### Calculated density of states near the Fermi level, in-plane Young's modulus and mean nearest-neighbour distance of single layers that contain sulfur

For 7 single layers that contain sulfur, the density of states near the Fermi level, in-plane Young's modulus and mean nearest-neighbour distance were calculated with PBE. The program used was VASP 6.6.1. The table below shows the results.

```
crystal  DOS within 0.2 eV of the Fermi level (states/eV per atom)  in-plane Young's modulus (N/m)  mean nearest-neighbour distance (Å)
ReTeS                                                         0.87                              79                               2.5155
TaWSeS3                                                       0.48                             114                               2.4586
GaAgSeS                                                       0.76                              21                               2.4691
MoS2                                                          0.48                             125                               2.4105
Nb2SeS3                                                       0.83                              88                               2.4998
Ta2CS2                                                        0.27                             214                               2.3421
Re2SeS3                                                       0.29                             100                               2.4206
```

Of all crystals in the table, ReTeS has the highest density of states near the Fermi level and Ta2CS2 the lowest. The table shows a tendency for the mean nearest-neighbour distance to increase with the density of states near the Fermi level. Some crystals do not fit this tendency. MoS2 and Re2SeS3 do not follow this tendency. MoS2 has the higher density of states near the Fermi level (0.48 states/eV per atom against 0.29 states/eV per atom), but its mean nearest-neighbour distance is smaller (2.4105 Å against 2.4206 Å).